Using the unnamed code at the HSE12s level, I obtained the shear modulus, density, Poisson's ratio and longitudinal speed of sound for 9 crystals of four elements, as tabulated below.

\begin{tabular}{lrrrrr}
\hline
crystal & structure & shear modulus (GPa) & density (g/cm³) & Poisson's ratio & longitudinal speed of sound (km/s) \\
\hline
Ga2Cu2Te3S & C2 & 28.64 & 5.6 & 0.2798 & 4.1 \\
GaCuTeS & Cc & 31.24 & 5.3 & 0.2832 & 4.4 \\
Ga2Cu2TeS3 & C2 & 33.35 & 4.8 & 0.2882 & 4.8 \\
YScAg2S4 & Cmm2 & 35.40 & 4.8 & 0.2904 & 5.0 \\
AlGaCu2O4 & R-3m & 73.12 & 5.8 & 0.3247 & 7.0 \\
AlGaAu2O4 & R-3m & 73.35 & 10.1 & 0.3318 & 5.4 \\
Al4Co2AgRu & I4/mmm & 112.16 & 7.1 & 0.2444 & 6.8 \\
LiCoIrSi & F-43m & 140.53 & 10.9 & 0.2397 & 6.1 \\
Al4Co2RhRu & I4/mmm & 149.16 & 7.4 & 0.2177 & 7.5 \\
\hline
\end{tabular}

I observe a tendency for the shear modulus to increase along with the density, with some exceptions. An exception is found for Ga2Cu2Te3S and YScAg2S4: the density of Ga2Cu2Te3S is higher (5.6 g/cm³ against 4.8 g/cm³), yet its shear modulus is lower (28.64 GPa against 35.40 GPa). The mean density is 5.1 g/cm³ for the 4 crystals that contain sulfur and 8.3 g/cm³ for those that do not.